**Band gap, electron affinity and layer spacing across sheets that contain aluminium**

For 7 sheets that contain aluminium, the table gives band gap, electron affinity and layer spacing. Everything in it was computed with r2SCAN+D3(BJ) in the unnamed code.

```
crystal        form  band gap (eV)  electron affinity (eV)  layer spacing (Å)
Al2Se5     2 layers           1.69                     3.9              6.326
Al2Si4O11  2 layers           5.05                     2.2              9.252
AlCl3      4 layers           5.94                     2.2              5.862
Al2GaTe3   2 layers           1.89                     3.3              7.677
AlHO2      4 layers           5.28                     0.7              5.983
AlGaTe2    2 layers           1.71                     3.7              8.609
MgAl2H8    3 layers           5.27                     2.9              5.723
```

As a rule, a larger band gap goes along with a smaller electron affinity in this table, though it doesn't hold for every pair. AlCl3 doesn't fit that tendency. Its band gap is larger than that of AlHO2 (5.94 eV against 5.28 eV), yet its electron affinity is larger (2.2 eV against 0.7 eV). With 5.28 eV and 5.27 eV, AlHO2 and MgAl2H8 are almost level in band gap. Their electron affinity is another matter: 0.7 eV against 2.9 eV. AlCl3 has the largest band gap in the table (5.94 eV), and Al2Se5 has the smallest band gap (1.69 eV).